Values of density of states near the Fermi level and formation energy are given for 9 crystals that contain nitrogen. They were obtained from rev-vdW-DF2 calculations run in Quantum ESPRESSO. Unlike the other columns, the mean atomic mass requires no calculation beyond the formula.

| crystal | mean atomic mass (u) | DOS within 0.2 eV of the Fermi level (states/eV per atom) | formation energy (eV/atom) |
|---|---|---|---|
| B2PN (P-3m1) | 16.7 | 0.29 | 1.100 |
| B3SbN4 (P-6m2) | 26.3 | 0.29 | 1.062 |
| BSbN2 (Cmm2) | 40.1 | 0.37 | 0.273 |
| In3Sb2N (Immm) | 100.3 | 0.35 | 0.170 |
| B3SbN4 (Pmm2) | 26.3 | 0.22 | -0.062 |
| GaInSbN (R3m) | 80.1 | 0.22 | -0.087 |
| Ga3In2As2N3 (R3m) | 63.1 | 0.19 | -0.137 |
| AlBPN (Cm) | 20.7 | 0.10 | -0.434 |
| B3SbN4 (Pm) | 26.3 | 0.18 | -0.519 |

A higher formation energy mostly goes with a higher density of states near the Fermi level in these crystals. The trend does not hold for B2PN relative to BSbN2: formation energy 1.100 eV/atom against 0.273 eV/atom, density of states near the Fermi level 0.29 states/eV per atom against 0.37 states/eV per atom. The crystal with the higher formation energy thus has the lower density of states near the Fermi level. Extremes of formation energy: maximum 1.100 eV/atom (B2PN), minimum -0.519 eV/atom (B3SbN4 (Pm)).